Crystals of space group P6/mmm that contain iridium: mean nearest-neighbour distance, density of states near the Fermi level, density and lattice parameter c

The table lists mean nearest-neighbour distance, density of states near the Fermi level, density and lattice parameter c for 6 crystals of space group P6/mmm that contain iridium, calculated with r2SCAN in VASP 6.6.1.

```json
[
  {"crystal": "LaIr5", "mean nearest-neighbour distance (Å)": 2.727, "DOS within 0.2 eV of the Fermi level (states/eV per atom)": 1.2, "density (g/cm³)": 17.0, "c (Å)": 4.313},
  {"crystal": "IrPb", "mean nearest-neighbour distance (Å)": 2.812, "DOS within 0.2 eV of the Fermi level (states/eV per atom)": 0.3, "density (g/cm³)": 15.4, "c (Å)": 4.516},
  {"crystal": "ThIr5", "mean nearest-neighbour distance (Å)": 2.724, "DOS within 0.2 eV of the Fermi level (states/eV per atom)": 1.0, "density (g/cm³)": 18.7, "c (Å)": 4.358},
  {"crystal": "CeIr5", "mean nearest-neighbour distance (Å)": 2.708, "DOS within 0.2 eV of the Fermi level (states/eV per atom)": 1.2, "density (g/cm³)": 17.5, "c (Å)": 4.346},
  {"crystal": "LaIr3Si2", "mean nearest-neighbour distance (Å)": 2.587, "DOS within 0.2 eV of the Fermi level (states/eV per atom)": 0.2, "density (g/cm³)": 12.7, "c (Å)": 3.669},
  {"crystal": "YIr5", "mean nearest-neighbour distance (Å)": 2.702, "DOS within 0.2 eV of the Fermi level (states/eV per atom)": 1.2, "density (g/cm³)": 16.8, "c (Å)": 4.327}
]
```

In most pairs of crystals, the one with the larger mean nearest-neighbour distance also has the larger lattice parameter c. The comparison of LaIr5 with CeIr5 runs against the tendency: the mean nearest-neighbour distance of LaIr5 is larger (2.727 Å against 2.708 Å), whereas its lattice parameter c is smaller (4.313 Å against 4.346 Å). The lattice parameter c ranges from 3.669 Å for LaIr3Si2 to 4.516 Å for IrPb.